This table summarises the band gaps of 10 crystals that contain strontium. The values are not measured but were calculated with WC in FLEUR. Relaxation of the crystal structures was carried out in advance with HSE06. The mean atomic mass given in the table is not a result of the calculations but follows directly from the formula.

| crystal | band gap (eV) | mean atomic mass (u) |
|---|---|---|
| SrHfO3 (I4/mcm) | 4.1 | 62.8 |
| Sr2ZrHfO6 (I4/m) | 3.8 | 54.1 |
| SrZrO3 (I4/mcm) | 3.6 | 45.4 |
| SrCaO2 (P4/mmm) | 3.3 | 39.9 |
| Sr2NbAlO6 (Fm-3m) | 3.1 | 39.1 |
| BaSrO2 (P4/mmm) | 2.1 | 64.2 |
| SrMgO2 (P4/mmm) | 1.9 | 36.0 |
| SrCuSeF (P4/nmm) | 1.1 | 62.3 |
| SrGaSiH (P3m1) | 0.4 | 46.6 |
| SrCdO2 (P4/mmm) | 0.0 | 58.0 |

The band gap ranges from 0.0 eV for SrCdO2 to 4.1 eV for SrHfO3. No clear relation between the mean atomic mass and the band gap is evident in this table.

Calculations such as these do not indicate whether all of the crystals can be made. Certain of them exist solely on paper.